## Volume per atom and density of states near the Fermi level of crystals of space group I4/mmm that contain antimony

Below are 12 crystals of space group I4/mmm that contain antimony. The volume per atom and density of states near the Fermi level shown for them are PBEsol results from the unnamed code. The mean atomic mass is not a calculated result. It follows directly from the formula.

```
crystal       volume per atom (Å³)  mean atomic mass (u)  DOS within 0.2 eV of the Fermi level (states/eV per atom)
BaWSb2                      27.629                 141.2                                                       0.48
InAg4Sn2Sb                  22.826                 113.2                                                       0.46
InAu3Sb2                    22.519                 158.2                                                       0.43
InAu4Sn2Sb                  22.461                 157.7                                                       0.42
CuAu2Sb2                    21.254                 140.2                                                       0.48
Sr2Ti2Sb2OF2                19.119                  63.2                                                       0.39
InCu4Sn2Sb                  19.072                  91.0                                                       0.44
Ni4Sn2BiSb                  17.878                 100.4                                                       0.65
InNi4Sn2Sb                  17.349                  88.6                                                       0.64
InCo4Sn2Sb                  16.640                  88.7                                                       0.83
GaNi4Sn2Sb                  16.609                  83.0                                                       0.64
Ni4CuSn2Sb                  16.125                  82.2                                                       0.64
```

BaWSb2 has the largest volume per atom here, 27.629 Å³. Ni4CuSn2Sb has the smallest, 16.125 Å³. The volume per atom and the mean atomic mass tend to move together. A larger volume per atom usually comes with a higher mean atomic mass. There can be exceptions. Sr2Ti2Sb2OF2 and InCo4Sn2Sb break the pattern. The volume per atom of Sr2Ti2Sb2OF2 is larger: 19.119 Å³ against 16.640 Å³. But its mean atomic mass is lower: 63.2 u against 88.7 u. Likewise for BaWSb2 compared with InAu3Sb2. The larger volume per atom belongs to BaWSb2, with 27.629 Å³ against 22.519 Å³. Its mean atomic mass should then follow the tendency. Instead it is lower, with 141.2 u against 158.2 u for InAu3Sb2.